Formation energy and mean nearest-neighbour distance, computed for crystals of three elements

The following table gives formation energy and mean nearest-neighbour distance for 14 crystals of three elements, as calculated by GPAW at the PBE level. The mean atomic mass is not a calculated result. It follows from the chemical formula.

\begin{tabular}{lrrrr}
\hline
crystal & structure & formation energy (eV/atom) & mean atomic mass (u) & mean nearest-neighbour distance (Å) \\
\hline
Na2PdO6 & R-3 & -0.5499 & 27.6 & 1.707 \\
HfMoN2 & P-3m1 & -0.8042 & 75.6 & 2.229 \\
Sc2Ge2B & I4/mmm & -0.0833 & 49.2 & 2.262 \\
Sc2AgS4 & I4/mmm & -0.7592 & 46.6 & 2.337 \\
InBSb2 & P-4m2 & 0.3737 & 92.3 & 2.492 \\
BaNi2As2 & I4/mmm & -0.6539 & 80.9 & 2.586 \\
In2AsP & Pm & -0.2485 & 83.9 & 2.606 \\
In8NiAu & C222 & -0.0856 & 117.4 & 2.735 \\
Ge5Se3S2 & C2/m & -0.2159 & 66.4 & 2.744 \\
Al3In2Bi5 & R3m & 0.0430 & 135.5 & 2.815 \\
Sc3PbSe4 & Pm-3m & -1.1729 & 82.2 & 2.842 \\
Ag4AsI & I4/mmm & 0.2527 & 105.6 & 2.923 \\
CsPbCl3 & Amm2 & -1.5812 & 89.3 & 3.034 \\
GeBi2Te4 & I-4m2 & -0.0586 & 143.0 & 3.056 \\
\hline
\end{tabular}

Mean nearest-neighbour distance and mean atomic mass tend to rise together across the table. Ge5Se3S2 and InBSb2 do not follow this tendency. The mean nearest-neighbour distance of Ge5Se3S2 is larger (2.744 Å vs. 2.492 Å), yet its mean atomic mass is lower than that of InBSb2 (66.4 u vs. 92.3 u). A further exception is Sc3PbSe4, which has the larger mean nearest-neighbour distance (2.842 Å against 2.735 Å for In8NiAu), yet its mean atomic mass is lower than that of In8NiAu (82.2 u against 117.4 u). Al3In2Bi5 and Sc3PbSe4 have nearly the same mean nearest-neighbour distance (2.815 Å and 2.842 Å) but clearly different mean atomic mass (135.5 u and 82.2 u).